For 16 point defects in crystals that contain titanium, the distance to the site's neighbours, change in volume per atom and density of states near the Fermi level were calculated with r2SCAN using VASP, and the results are collected below.

| crystal | crystal structure | defect | mean distance to neighbours (Å) | change in volume (%) | DOS within 0.4 eV of the Fermi level (states/eV per atom) |
|---|---|---|---|---|---|
| Ti4C3N | Pm-3m | O-doped, cell of 32 atoms | 2.209 | 0.13 | 0.241 |
| TiMo3N4 | P-6m2 | 25% S | 2.432 | 10.54 | 0.406 |
| Ti3PdSi4 | Pm | 6.25% Bi | 2.854 | 4.32 | 0.508 |
| TiVSi2 | Pmmm | 12.5% W | 2.734 | 0.81 | 0.616 |
| ZrTi5N6 | P-3m1 | 5.56% B | 2.198 | 1.06 | 0.376 |
| ZrHf2TiN4 | P2/m | 6.25% O | 2.348 | 0.29 | 0.349 |
| TiSi | Cmmm | 25% Ge | 2.771 | 3.09 | 0.567 |
| ZrHfTiN3 | P3m1 | Pb-doped, cell of 24 atoms | 2.433 | 4.39 | 0.309 |
| TiAg3 | Cu3Au type | 25% Hf | 2.936 | 1.38 | 0.793 |
| TiNiSi4 | P4/mmm | Pt-doped, cell of 24 atoms | 2.460 | 2.44 | 0.305 |
| TiSi2 | Cmcm | W-doped, cell of 30 atoms | 2.668 | -0.43 | 0.309 |
| Ti2CN | I4_1/amd | As-doped, cell of 32 atoms | 2.344 | 4.84 | 0.303 |
| TiTaCN | R3m | 25% P | 2.393 | 6.95 | 0.316 |
| Ti2CS | P6_3/mmc | Co-doped, cell of 32 atoms | 2.062 | -0.06 | 0.327 |
| TiAl | WC type | Si-doped, cell of 36 atoms | 2.827 | -0.60 | 0.969 |
| TiCrN2 | P4/mmm | Fe-doped, cell of 32 atoms | 2.149 | 0.03 | 0.293 |

In most cases, the higher the density of states near the Fermi level, the larger the distance to the site's neighbours. Compared with Pt-doped TiNiSi4, ZrTi5N6 with 5.56% B has a higher density of states near the Fermi level (0.376 states/eV per atom versus 0.305 states/eV per atom) and yet a smaller distance to the site's neighbours (2.198 Å versus 2.460 Å).

Co-doped Ti2CS and As-doped Ti2CN likewise deviate from the trend. With 0.327 states/eV per atom, the density of states near the Fermi level of Co-doped Ti2CS is higher than the 0.303 states/eV per atom of As-doped Ti2CN, but the distance to the site's neighbours of Co-doped Ti2CS is smaller: 2.062 Å against 2.344 Å. Of all entries, Si-doped TiAl has the highest density of states near the Fermi level, at 0.969 states/eV per atom, and O-doped Ti4C3N the lowest density of states near the Fermi level, at 0.241 states/eV per atom.